# Results on mean nearest-neighbour distance and work function for films that contain chromium

The table below lists the mean nearest-neighbour distance and work function of 12 films that contain chromium, as calculated with PBEsol in the unnamed plane-wave code.

```
crystal,crystal structure,film,mean nearest-neighbour distance (Å),work function (eV)
CrNi3(100),I4/mmm,3.5 Å,2.37,4.916
CrB(001),Cmcm,21.7 Å,1.94,4.824
TiCr2S4(001),C2/m,15.8 Å,2.33,4.800
Cr3Te4(110),C2/m,11.2 Å,2.65,4.721
CrFe2(10-10),P-3m1,6.9 Å,2.35,4.601
TiCrCN(11-20),R3m,5.9 Å,1.88,4.055
Nb2Cr2CN(010),P2_1/m,9.1 Å,2.01,4.034
CrCoSi2(001),P2_1,13.6 Å,2.30,4.019
BaCr2As2(101),I4/mmm,3.8 Å,2.57,3.895
MnCrAs2(010),Pmc2_1,18.2 Å,2.35,3.856
CsCrCl3(010),C2/m,10.7 Å,2.58,3.592
Nb4CrN5(110),I4/mmm,8.6 Å,2.10,3.243
```

The largest work function in the table belongs to CrNi3(100) (4.916 eV), the smallest to Nb4CrN5(110) (3.243 eV). For these crystals, work function and mean nearest-neighbour distance appear to vary independently of each other. For the 3 entries that contain nitrogen, the mean work function amounts to 3.777 eV, as against 4.358 eV for the remainder.